Crystals that contain lithium: band gap on the k-point mesh, formation energy and volume per atom

The following table covers 15 crystals that contain lithium. The band gap on the k-point mesh, formation energy and volume per atom given there were calculated in VASP with PBE+U. Gaps under 0.1 eV are given as zero.

```
crystal       structure  gap on the k-point mesh (eV)  formation energy (eV/atom)  volume per atom (Å³)
Li5CrNi4O10        R-3m                          0.00                      -1.684                   8.8
Li6MnO4        P4_2/nmc                          2.70                      -2.076                   9.5
Li5VO5             C2/c                          2.71                      -2.359                   9.8
Li8VO5F            P6_3                          2.18                      -2.302                   9.9
KLi4VO5             P-1                          2.27                      -2.290                  10.8
LiFe2AgO4          Imma                          0.42                      -1.432                  10.9
Li2Pr2Cr3O10       C2/m                          0.66                      -2.597                  11.1
LiNiCu2F7          C2/c                          0.75                      -2.118                  12.3
LiCoAgF4             P2                          2.01                      -2.234                  13.5
K3LiFe2F9        P4/mmm                          0.00                      -2.861                  14.6
LiGd2Si3         P6/mmm                          0.00                      -0.602                  19.7
Li2NdEuSi3         Cmcm                          0.00                      -0.506                  20.7
Li4EuPt            Pmma                          0.00                      -0.297                  20.7
LiEuRh             Pnma                          0.00                      -0.159                  21.1
LiEu2Ge2         P4/mbm                          0.00                      -0.486                  27.3
```

There is a general tendency for the volume per atom to be smaller where the band gap on the k-point mesh is larger. This does not hold for LiCoAgF4 and Li5CrNi4O10. The band gap on the k-point mesh of LiCoAgF4 is larger, at 2.01 eV against 0.00 eV, but its volume per atom is larger, at 13.5 Å³ against 8.8 Å³. Taking separately the 3 crystals that contain vanadium, I find a mean band gap on the k-point mesh of 2.39 eV, compared with 0.55 eV for the other crystals.